This section records the density of states near the Fermi level and Fermi velocity calculated for 19 crystals of two elements. All values came from PBE+rVV10L calculations carried out in VASP.

| crystal | DOS within 0.2 eV of the Fermi level (states/eV per atom) | mean Fermi velocity (×10⁵ m/s) |
|---|---|---|
| NbGa3 (I4/mmm) | 0.16 | 3.4 |
| PtSe2 (CdI2 type) | 0.23 | 4.1 |
| ScCu2 (I4/mmm) | 0.40 | 5.0 |
| PdSb (NiAs type) | 0.45 | 8.2 |
| Nb2C (CdI2 type) | 0.45 | 3.0 |
| SrGa2 (P6/mmm) | 0.47 | 5.2 |
| MoN (I4/mmm) | 0.47 | 4.7 |
| MoB2 (P6/mmm) | 0.50 | 6.4 |
| NbSi2 (P6/mmm) | 0.51 | 7.6 |
| WMo (CsCl type) | 0.52 | 6.3 |
| LaGa2 (P6/mmm) | 0.54 | 4.7 |
| AlIr (R-3m) | 0.54 | 6.8 |
| RhTe2 (CdI2 type) | 0.55 | 6.2 |
| AuPt (R-3m) | 0.60 | 6.2 |
| WAs2 (I4/mmm) | 0.68 | 5.3 |
| NbN (zinc blende) | 0.70 | 3.8 |
| TaS2 (R3m) | 0.74 | 2.7 |
| ScCd (CsCl type) | 1.07 | 3.3 |
| Ta2Ni (antifluorite) | 1.25 | 3.0 |

The values did not reveal any clear connection between the density of states near the Fermi level and the Fermi velocity. The highest density of states near the Fermi level in the table was that of Ta2Ni (1.25 states/eV per atom), and the lowest was that of NbGa3 (0.16 states/eV per atom).